**Calculated density, minimum direct gap and effective electron mass of crystals that contain tin**

Listed here are the density, minimum direct gap and effective electron mass of 9 crystals that contain tin, each value calculated with PBEsol in VASP 6.6.1. These results say nothing about whether each crystal can be made. Some of the crystals have so far been described only on paper.

```json
[
  {"crystal": "SnSiO4", "structure": "Ima2", "density (g/cm³)": 2.478, "minimum direct gap (eV)": 2.48, "electron mass (mₑ)": 0.73},
  {"crystal": "K2GeSnCl6", "structure": "Pm", "density (g/cm³)": 2.725, "minimum direct gap (eV)": 2.84, "electron mass (mₑ)": 1.29},
  {"crystal": "Li2SnTe3", "structure": "Imm2", "density (g/cm³)": 4.515, "minimum direct gap (eV)": 0.53, "electron mass (mₑ)": 0.25},
  {"crystal": "Sc2ZnSnN4", "structure": "Pm", "density (g/cm³)": 4.963, "minimum direct gap (eV)": 0.92, "electron mass (mₑ)": 0.18},
  {"crystal": "ZnSnSe2", "structure": "P3m1", "density (g/cm³)": 4.966, "minimum direct gap (eV)": 0.94, "electron mass (mₑ)": 0.38},
  {"crystal": "MgZn2SnO4", "structure": "Pm", "density (g/cm³)": 5.241, "minimum direct gap (eV)": 1.65, "electron mass (mₑ)": 0.40},
  {"crystal": "Hf3SnSe8", "structure": "P-4", "density (g/cm³)": 5.777, "minimum direct gap (eV)": 1.52, "electron mass (mₑ)": 0.58},
  {"crystal": "Hf2Ge3SnO9", "structure": "P3m1", "density (g/cm³)": 6.729, "minimum direct gap (eV)": 3.16, "electron mass (mₑ)": 0.65},
  {"crystal": "SrHfSnPbO6", "structure": "P4/mmm", "density (g/cm³)": 8.376, "minimum direct gap (eV)": 2.45, "electron mass (mₑ)": 0.43}
]
```

The density of SrHfSnPbO6, 8.376 g/cm³, is the highest in the table, and that of SnSiO4, 2.478 g/cm³, is the lowest. Sorting the crystals by minimum direct gap does not bring their density into any recognisable order. I would point to SnSiO4 and SrHfSnPbO6, whose minimum direct gap is 2.48 eV and 2.45 eV, nearly the same, while the density is 2.478 g/cm³ for SnSiO4 and 8.376 g/cm³ for SrHfSnPbO6.